# The Young's modulus and bulk modulus of crystals that contain sulfur from calculation

The following table reports calculated values of the Young's modulus and bulk modulus for 9 crystals that contain sulfur, obtained at the MACE-MPA-0 level in MACE 0.3.16.

```json
[
  {"crystal": "Li2Al2SeS3 (Pm)", "Young's modulus (GPa)": 48, "bulk modulus (GPa)": 37.52},
  {"crystal": "Ge2CSO (Cc)", "Young's modulus (GPa)": 72, "bulk modulus (GPa)": 43.20},
  {"crystal": "GaInBi2S6 (P-6m2)", "Young's modulus (GPa)": 24, "bulk modulus (GPa)": 58.84},
  {"crystal": "TiSn3S8 (R-3m)", "Young's modulus (GPa)": 67, "bulk modulus (GPa)": 48.21},
  {"crystal": "ZrTiSe2S2 (Cmmm)", "Young's modulus (GPa)": 82, "bulk modulus (GPa)": 74.04},
  {"crystal": "TiVSn2S8 (C2/m)", "Young's modulus (GPa)": 59, "bulk modulus (GPa)": 42.87},
  {"crystal": "Zn4CdS5 (R3m)", "Young's modulus (GPa)": 70, "bulk modulus (GPa)": 65.03},
  {"crystal": "KAg2PS4 (I-42m)", "Young's modulus (GPa)": 31, "bulk modulus (GPa)": 33.38},
  {"crystal": "SmTiSO2 (P4/mmm)", "Young's modulus (GPa)": 139, "bulk modulus (GPa)": 147.71}
]
```

On the whole, the bulk modulus and the Young's modulus rise together: where the bulk modulus is higher, the Young's modulus is usually higher too. One departure from the trend concerns GaInBi2S6 and TiVSn2S8. Although the bulk modulus of GaInBi2S6 is higher, at 58.84 GPa compared with 42.87 GPa, its Young's modulus is lower, 24 GPa against 59 GPa. Of the crystals in the table, SmTiSO2 has the highest bulk modulus, at 147.71 GPa, while KAg2PS4 has the lowest, at 33.38 GPa. The 4 crystals that contain titanium have a mean bulk modulus of 78.21 GPa, compared with 47.59 GPa for the remainder.